### Crystals that contain zirconium, with computed maximum zone-centre phonon frequency without LO shift and density of states near the Fermi level

Calculations with r2SCAN in the unnamed code were carried out for 11 crystals that contain zirconium, and the resulting maximum zone-centre phonon frequency without LO shift and density of states near the Fermi level are tabulated below. No calculation is needed for the mean atomic mass, which is determined by the formula of each crystal.

| crystal | max. phonon at Γ, no LO shift (cm⁻¹) | DOS within 0.2 eV of the Fermi level (states/eV per atom) | mean atomic mass (u) |
|---|---|---|---|
| ZrHfTi2N4 (P4mm) | 632.2 | 0.38 | 52.68 |
| ZrHfCN (P4/mmm) | 542.0 | 0.22 | 73.93 |
| ZrPb2 (Cmcm) | 153.8 | 0.36 | 168.54 |
| ZrSn2 (Cmcm) | 195.0 | 0.31 | 109.55 |
| ZrHfSiGe (P4/mmm) | 342.2 | 0.21 | 92.61 |
| ZrNbSi2 (R-3m) | 372.8 | 0.54 | 60.08 |
| ZrTiN (Pmn2_1) | 570.8 | 0.45 | 51.03 |
| Zr2Mo2CN (I-4m2) | 658.3 | 0.76 | 66.73 |
| Zr3MoN4 (P-6m2) | 591.8 | 0.51 | 53.21 |
| ZrS (NiAs type) | 317.6 | 0.39 | 61.64 |
| ZrHfAsC (P3m1) | 497.8 | 0.57 | 89.16 |

Crystals with a higher mean atomic mass are generally found to have a lower maximum zone-centre phonon frequency without LO shift, although the trend is not followed in every case. An exception to this is found in Zr2Mo2CN and ZrTiN. The mean atomic mass of Zr2Mo2CN is higher (66.73 u against 51.03 u), yet its maximum zone-centre phonon frequency without LO shift is higher, at 658.3 cm⁻¹ compared with 570.8 cm⁻¹. The highest maximum zone-centre phonon frequency without LO shift in the table is found for Zr2Mo2CN, at 658.3 cm⁻¹, and the lowest maximum zone-centre phonon frequency without LO shift for ZrPb2, at 153.8 cm⁻¹.